Calculation setup: PBE, code FLEUR MaX-R8.1. The table gives densities of states near the Fermi level for 14 crystals that contain tungsten. Geometries come from an earlier relaxation with PBEsol. Note on the mass column: it is determined by the formula and involves no calculation.

| crystal | structure | mean atomic mass (u) | DOS within 0.2 eV of the Fermi level (states/eV per atom) |
|---|---|---|---|
| TiWC | P3m1 | 81.24 | 0.33 |
| NbW2 | I4/mmm | 153.53 | 0.39 |
| W3Mo | R-3m | 161.87 | 0.49 |
| Ti2W5 | Fmmm | 144.99 | 0.84 |
| AgWO3 | cubic perovskite | 67.94 | 0.22 |
| Ti2W2CN | I-4m2 | 81.57 | 0.76 |
| TaW2 | I4/mmm | 182.88 | 0.38 |
| TiWSi | P-62m | 86.60 | 0.88 |
| TaW2MoC4 | Pmm2 | 86.58 | 0.36 |
| HfTa2WC4 | R3m | 96.53 | 0.30 |
| AlGaW6 | Pm-3 | 149.97 | 0.40 |
| ZrWC | Ima2 | 95.69 | 0.46 |
| W2Mo3 | C2/m | 131.11 | 0.54 |
| TiAl3Ni3W | R3m | 61.09 | 0.47 |

Sorted by mean atomic mass, the density of states near the Fermi level values are scattered without a clear pattern. The density of states near the Fermi level of TiWSi is the highest in the set (0.88 states/eV per atom), and that of AgWO3 is the lowest (0.22 states/eV per atom).

TiWSi and TaW2MoC4 have nearly the same mean atomic mass (86.60 u and 86.58 u) but clearly different density of states near the Fermi level (0.88 states/eV per atom and 0.36 states/eV per atom). Splitting the table, the 5 crystals that contain titanium average 0.66 states/eV per atom in density of states near the Fermi level, against 0.39 states/eV per atom for all others.